Calculated band gaps of crystals of four elements

What follows is a table of 11 crystals of four elements together with their band gaps. The values are not measured but calculated, using HSE06 as implemented in VASP. Before these calculations were made, the structures had been relaxed with a different method, PBE. Unlike the other columns, the mean atomic mass requires no calculation of this kind, since it is fixed by the formula alone.

\begin{tabular}{lrrr}
\hline
crystal & structure & band gap (eV) & mean atomic mass (u) \\
\hline
GaInSbN & P3m1 & 0.0 & 80 \\
Zr2TiSnS8 & C2/c & 0.8 & 50 \\
AlGaInAs3 & Imm2 & 1.1 & 73 \\
ZnAl2P2I2 & P1 & 1.6 & 62 \\
Y2GaInN4 & Cm & 1.7 & 52 \\
HfSiGe4N8 & C2/m & 2.2 & 44 \\
ZrHf2GeO8 & P-4m2 & 2.3 & 54 \\
ScGa2InN4 & Pm & 2.6 & 44 \\
Sr2ScS3F & I4mm & 2.9 & 48 \\
ScAl2InN4 & P-42m & 3.4 & 34 \\
LaLuAl2O6 & Pmma & 5.8 & 46 \\
\hline
\end{tabular}

A tendency can be seen between the two properties, in that a higher mean atomic mass usually comes with a smaller band gap. The tendency does not hold everywhere. Compared with HfSiGe4N8, Sr2ScS3F has the higher mean atomic mass (48 u against 44 u) but a band gap that is larger, 2.9 eV against 2.2 eV. Among the 4 crystals that contain gallium, the band gap is 1.4 eV on average, while the remaining crystals give a mean of 2.7 eV.